Using PBEsol in GPAW, we obtained the elastic constant C12, formation energy and transverse speed of sound of 16 crystals of the CsCl type. The table shows them.

| crystal | C12 (GPa) | formation energy (eV/atom) | transverse speed of sound (km/s) |
|---|---|---|---|
| LiMg | 21.21 | −0.06 | 3.65 |
| LaCu | 50.94 | −0.08 | 1.60 |
| NiGe | 145.63 | −0.13 | 1.39 |
| TaMo | 166.40 | −0.19 | 2.53 |
| VRu | 236.75 | −0.20 | 2.94 |
| HfZn | 112.37 | −0.22 | 2.13 |
| MgAg | 64.39 | −0.25 | 2.27 |
| ZrZn | 101.28 | −0.30 | 2.62 |
| GaRu | 178.86 | −0.32 | 3.12 |
| ScCd | 66.90 | −0.34 | 2.43 |
| ZnRh | 166.17 | −0.37 | 2.78 |
| TiFe | 110.10 | −0.47 | 3.88 |
| YRh | 99.70 | −0.83 | 2.13 |
| AlIr | 208.97 | −0.91 | 2.68 |
| CsBr | 8.17 | −1.91 | 1.43 |
| CsCl | 9.50 | −2.01 | 1.64 |

Elastic constant C12 and formation energy vary without a clear pattern across the table. For formation energy, LiMg stands at the top with −0.06 eV/atom. CsCl stands at the bottom with −2.01 eV/atom.